## Shear modulus, elastic constant C13 and elastic constant C11 calculated for crystals of four elements

We calculated the shear modulus, elastic constant C13 and elastic constant C11 of 14 crystals of four elements with PET-MAD-S 1.6+D3(BJ), using UPET, and collect the results in the table below.

```
crystal           shear modulus (GPa)  C13 (GPa)  C11 (GPa)
YSc2Al2N5 (R3m)                   152      76.92      409.3
GeSnSe3S (P3m1)                    18      13.09      107.6
GaAgTeS (R3m)                      13      29.14       77.1
Ga3In3WO12 (R3)                    51     140.29      218.2
Be3CdSeS3 (P3m1)                   42      41.36      131.8
GaBAsN (P-6m2)                     40      −1.88      400.8
Ga4Te2SeS (P3m1)                   19      10.26       86.6
AlGaInP3 (P3m1)                    41      39.38      137.1
ZnAlInS4 (I-4)                     26      35.09       67.1
AlPSe2S2 (P-4)                     10      11.02       64.3
MgZn4SeS4 (R3m)                    28      43.60      111.4
YAlInN3 (P3m1)                    105      96.98      352.6
ZnHgTeSe (R3m)                     17      35.29       69.2
Lu2ScInN4 (R3m)                   129      88.16      378.4
```

Among the crystals considered, YSc2Al2N5 has the highest shear modulus (152 GPa), whereas AlPSe2S2 has the lowest shear modulus (10 GPa). A higher elastic constant C11 is, for most of the crystals, accompanied by a higher shear modulus. This trend is not without exceptions. GaBAsN has a higher elastic constant C11 than Ga3In3WO12 (400.8 GPa against 218.2 GPa), yet its shear modulus is lower (40 GPa against 51 GPa). The 4 crystals that contain nitrogen have a mean shear modulus of 106 GPa, compared with 26 GPa for the remaining crystals.